Crystals of space group Pnma that contain oxygen: band gap, lattice parameter c and net spin moment per atom

For this exercise I calculated the band gap, lattice parameter c and net spin moment per atom of 10 crystals of space group Pnma that contain oxygen with r2SCAN, running the unnamed code, and collected the results in the table below.

\begin{tabular}{lrrr}
\hline
crystal & band gap (eV) & c (Å) & net moment per atom (μB) \\
\hline
CrHO2 & 2.15 & 4.446 & 0.750 \\
VO2 & 0.00 & 4.808 & 0.333 \\
LiFeAsO4 & 0.74 & 4.857 & 0.571 \\
Ni2GeO4F2 & 0.21 & 4.867 & 0.222 \\
LiMnAsO4 & 1.51 & 4.910 & 0.714 \\
CaRuO3 & 0.00 & 5.341 & 0.400 \\
GdScO3 & 4.43 & 5.479 & 1.400 \\
V2GeO4F2 & 0.00 & 4.952 & 0.444 \\
Cr2GeO4F2 & 2.39 & 4.853 & 0.667 \\
NaMnPO4 & 2.97 & 4.978 & 0.714 \\
\hline
\end{tabular}

- The net spin moment per atom ranges from 0.222 μB for Ni2GeO4F2 up to 1.400 μB for GdScO3.
- On the whole, band gap rises with net spin moment per atom in this table, though not in every case.
- There are exceptions, such as CaRuO3 and Ni2GeO4F2: CaRuO3 has the larger net spin moment per atom (0.400 μB against 0.222 μB), yet its band gap is smaller (0.00 eV against 0.21 eV).